# Density, lattice parameter a and band gap of crystals with the rock-salt structure: calculated values

Calculations with RPBE in VASP 6.6.1 gave the density, lattice parameter a and band gap for 6 crystals with the rock-salt structure, which are tabulated below. Unlike the other columns, the mean atomic mass was derived from the formula rather than calculated.

<table>
<tr><th>crystal</th><th>mean atomic mass (u)</th><th>density (g/cm³)</th><th>a (Å)</th><th>band gap (eV)</th></tr>
<tr><td>NaH</td><td>12.0</td><td>1.3</td><td>4.9271</td><td>3.88</td></tr>
<tr><td>MgS</td><td>28.2</td><td>2.6</td><td>5.2716</td><td>2.95</td></tr>
<tr><td>SrO</td><td>51.8</td><td>4.7</td><td>5.2658</td><td>3.41</td></tr>
<tr><td>InP</td><td>72.9</td><td>5.6</td><td>5.5836</td><td>0.00</td></tr>
<tr><td>NbCu</td><td>78.2</td><td>7.5</td><td>5.1635</td><td>0.00</td></tr>
<tr><td>PbS</td><td>119.6</td><td>7.1</td><td>6.0806</td><td>0.72</td></tr>
</table>

Across the table, the band gap mostly decreased where the density increased. The comparison of SrO with MgS ran counter to this: a density of 4.7 g/cm³ against 2.6 g/cm³ came with a band gap of 3.41 eV against 2.95 eV, so the band gap of SrO was larger.